The maximum zone-centre phonon frequency without LO shift, volume per atom and minimum optical phonon frequency reported here for 11 crystals of four elements are calculated values. They were obtained with CP2K 2026.2, using optB88-vdW. The mean atomic mass depends only on the chemical formula and is therefore not a result of the calculations.

```json
[
  {"crystal": "AlGa2As2P (I-4m2)", "max. phonon at Γ, no LO shift (cm⁻¹)": 379.9, "mean atomic mass (u)": 57.9, "volume per atom (Å³)": 22.870, "min. optical phonon at Γ (cm⁻¹)": 100.78},
  {"crystal": "PtSiSnC (R3m)", "max. phonon at Γ, no LO shift (cm⁻¹)": 753.7, "mean atomic mass (u)": 88.5, "volume per atom (Å³)": 15.908, "min. optical phonon at Γ (cm⁻¹)": 78.55},
  {"crystal": "Cs2PdBr3Cl (Amm2)", "max. phonon at Γ, no LO shift (cm⁻¹)": 281.9, "mean atomic mass (u)": 92.5, "volume per atom (Å³)": 40.278, "min. optical phonon at Γ (cm⁻¹)": 53.95},
  {"crystal": "HfZnCu2S4 (I-42m)", "max. phonon at Γ, no LO shift (cm⁻¹)": 363.4, "mean atomic mass (u)": 62.4, "volume per atom (Å³)": 20.306, "min. optical phonon at Γ (cm⁻¹)": 48.54},
  {"crystal": "GeBiSbTe4 (R3m)", "max. phonon at Γ, no LO shift (cm⁻¹)": 168.1, "mean atomic mass (u)": 130.5, "volume per atom (Å³)": 34.009, "min. optical phonon at Γ (cm⁻¹)": 31.91},
  {"crystal": "GaIn2Sb2As (P3m1)", "max. phonon at Γ, no LO shift (cm⁻¹)": 206.1, "mean atomic mass (u)": 103.0, "volume per atom (Å³)": 32.538, "min. optical phonon at Γ (cm⁻¹)": 31.05},
  {"crystal": "Cd4TeSeS2 (P4mm)", "max. phonon at Γ, no LO shift (cm⁻¹)": 254.8, "mean atomic mass (u)": 90.0, "volume per atom (Å³)": 25.273, "min. optical phonon at Γ (cm⁻¹)": 23.89},
  {"crystal": "ZrHfSe3S (P3m1)", "max. phonon at Γ, no LO shift (cm⁻¹)": 310.4, "mean atomic mass (u)": 89.8, "volume per atom (Å³)": 24.795, "min. optical phonon at Γ (cm⁻¹)": 17.63},
  {"crystal": "Cs2InAgBr6 (Fm-3m)", "max. phonon at Γ, no LO shift (cm⁻¹)": 166.0, "mean atomic mass (u)": 96.8, "volume per atom (Å³)": 34.454, "min. optical phonon at Γ (cm⁻¹)": 12.09},
  {"crystal": "Cs2AgBiCl6 (Fm-3m)", "max. phonon at Γ, no LO shift (cm⁻¹)": 269.5, "mean atomic mass (u)": 79.5, "volume per atom (Å³)": 32.051, "min. optical phonon at Γ (cm⁻¹)": -31.16},
  {"crystal": "KScI2N2 (P4/mbm)", "max. phonon at Γ, no LO shift (cm⁻¹)": 1772.4, "mean atomic mass (u)": 61.0, "volume per atom (Å³)": 30.730, "min. optical phonon at Γ (cm⁻¹)": -69.59}
]
```

With 40.278 Å³, Cs2PdBr3Cl has the largest volume per atom of all crystals in the table, whereas the volume per atom of PtSiSnC is smallest, at 15.908 Å³. Where the volume per atom is larger, the maximum zone-centre phonon frequency without LO shift is mostly lower. Counter to this tendency, the maximum zone-centre phonon frequency without LO shift of Cs2PdBr3Cl (281.9 cm⁻¹) is higher than that of GaIn2Sb2As (206.1 cm⁻¹), even though the volume per atom of Cs2PdBr3Cl is larger (40.278 Å³ vs 32.538 Å³). The 3 crystals that contain caesium have a mean volume per atom of 35.594 Å³, whereas the mean for the remaining crystals is 25.804 Å³. By convention, imaginary phonon frequencies are reported as negative values in the table. Any such value indicates that the structure is unstable in the form considered.